**Crystals of three elements and their calculated density and volume per atom**

For 12 crystals of three elements, the table gives the density and volume per atom as obtained from HSE06 calculations carried out with the unnamed code. No calculation enters the mean atomic mass. It follows from the formula of each crystal.

| crystal | density (g/cm³) | mean atomic mass (u) | volume per atom (Å³) |
|---|---|---|---|
| Ni5AuSn6 (R-3) | 9.4 | 100.2 | 17.8 |
| Ta7NbN8 (P-6m2) | 14.6 | 92.0 | 10.5 |
| Ba4P2O (Cmce) | 4.7 | 89.6 | 31.7 |
| MgWSe4 (P2/c) | 6.1 | 87.3 | 23.6 |
| Cu4AgSn (C2) | 9.1 | 80.1 | 14.6 |
| CaHfN2 (R-3m) | 7.9 | 61.6 | 13.0 |
| Co3InN (Pm-3m) | 9.2 | 61.1 | 11.1 |
| SrZnSi (P6_3/mmc) | 4.2 | 60.4 | 24.1 |
| ZrAlNi2 (Heusler) | 7.0 | 58.9 | 14.0 |
| VMoC (P2/m) | 7.7 | 53.0 | 11.4 |
| NaInS2 (I-42d) | 3.1 | 50.5 | 26.8 |
| AlWO4 (Cmmm) | 7.7 | 45.8 | 9.8 |

- The density ranges from 3.1 g/cm³ for NaInS2 to 14.6 g/cm³ for Ta7NbN8.
- Crystals with a larger volume per atom tend to have a lower density, although the trend is not without exceptions.
- The trend does not hold for Ni5AuSn6 and AlWO4. With 17.8 Å³, Ni5AuSn6 has the larger volume per atom (against 9.8 Å³ for AlWO4), but its density is higher: 9.4 g/cm³ against 7.7 g/cm³.
- We find Ni5AuSn6 to be denser than AlWO4 even though each of its atoms occupies more room. Its atoms are heavier on average (100.2 u against 45.8 u), and since density is the mean atomic mass over the volume per atom, this is enough to explain the result.